The table lists 10 crystals that contain titanium together with their density of states near the Fermi level and density, as calculated with PBEsol in the unnamed code. The mean atomic mass in the table follows from the formula alone, so no calculation was needed for it.

| crystal | DOS within 0.2 eV of the Fermi level (states/eV per atom) | mean atomic mass (u) | density (g/cm³) |
|---|---|---|---|
| TiTa3C4 (P4/mmm) | 0.32 | 79.85 | 12.374 |
| Ti2VC3 (Immm) | 0.33 | 30.45 | 5.343 |
| Ti2AlC (R-3m) | 0.37 | 33.68 | 4.086 |
| ZrTiMoN3 (Imm2) | 0.43 | 46.18 | 7.447 |
| TiAl2W5 (P-4m2) | 0.48 | 127.63 | 13.929 |
| TiWPC (R3m) | 0.52 | 68.67 | 9.160 |
| TiGa2 (I4/mmm) | 0.54 | 62.44 | 6.572 |
| TiNbO4 (Cmmm) | 0.56 | 34.13 | 5.148 |
| TiCuAg2 (P3m1) | 0.56 | 81.79 | 8.834 |
| TiWN (P4/nmm) | 0.80 | 81.90 | 11.618 |

The density ranges from 4.086 g/cm³ for Ti2AlC up to 13.929 g/cm³ for TiAl2W5. On the whole, the mean atomic mass follows the density upward, although some crystals may not fit the trend. The trend does not hold for TiTa3C4 compared with TiCuAg2. With 12.374 g/cm³ against 8.834 g/cm³, TiTa3C4 has the higher density, but its mean atomic mass of 79.85 u is lower than that of TiCuAg2, which is 81.79 u. Why is TiCuAg2 less dense than TiTa3C4 when its atoms are heavier? They are spread out more, at 15.4 Å³ per atom compared with 10.7 Å³. Density is mean atomic mass over volume per atom, so the larger volume settles it. Splitting the table, we find a mean density of 11.569 g/cm³ for the 3 crystals that contain tungsten and 7.115 g/cm³ for the others.